Calculated band gaps of crystals of space group I-4m2

For 10 crystals of space group I-4m2, the table gives the band gaps as calculated with HSE06@PBE in GPAW 26.7.0. The crystal structures used here are relaxed beforehand with PBEsol. The formula gives the mean atomic mass, so no calculation enters it. These results say nothing about whether every crystal here can actually be made. Some exist only on paper.

```
crystal       band gap (eV)  mean atomic mass (u)
CsKAgBiI4Br2            1.5                115.63
Al2InB5N8               4.4                 20.93
Si5Sn                   0.8                 43.19
B8Sb4AsP3               1.3                 46.34
AlB2SbP2                0.9                 38.72
Al2BSb3                 0.7                 71.68
Ga3AsP2                 2.1                 57.67
LaTaSiGeO8              5.0                 45.71
GaB2PN2                 1.8                 25.06
AlIn2P3                 2.1                 58.26
```

LaTaSiGeO8 shows the largest band gap in the table, at 5.0 eV, while Al2BSb3 has the smallest, at 0.7 eV. Sorting by band gap does not bring the mean atomic mass values into any clear order. On average, the band gap comes to 1.0 eV for the 3 crystals that contain antimony and to 2.5 eV for the rest.